**Table of formation energy and volume per atom for crystals of space group R-3m**

Using CP2K 2026.2 and rev-vdW-DF2, the formation energy and volume per atom were calculated for 11 crystals of space group R-3m, as listed in the table below.

| crystal | formation energy (eV/atom) | volume per atom (Å³) |
|---|---|---|
| Al2CS | -0.503 | 12.151 |
| GaInN2 | 0.069 | 11.432 |
| Bi8Se9 | -0.322 | 30.544 |
| NaBiTe2 | -0.557 | 33.636 |
| Bi8Te9 | -0.203 | 36.189 |
| Bi8S9 | -0.384 | 27.627 |
| HfGe5N8 | -0.299 | 10.989 |
| Sn8Te4SeS3 | -0.429 | 29.696 |
| K4ZnAs2 | -0.459 | 36.442 |
| LuZrN2 | -2.085 | 12.468 |
| ScGaN2 | -1.150 | 10.557 |

The volume per atom ranges from 10.557 Å³ for ScGaN2 up to 36.442 Å³ for K4ZnAs2. No clear link between the volume per atom and the formation energy shows up in these results. In the series Bi8S9 27.627 Å³, Bi8Se9 30.544 Å³, Bi8Te9 36.189 Å³, only one element changes, moving down its group, and the volume per atom goes up at every step. For the 4 crystals that contain nitrogen, the mean volume per atom is 11.361 Å³, while the other crystals average 29.469 Å³.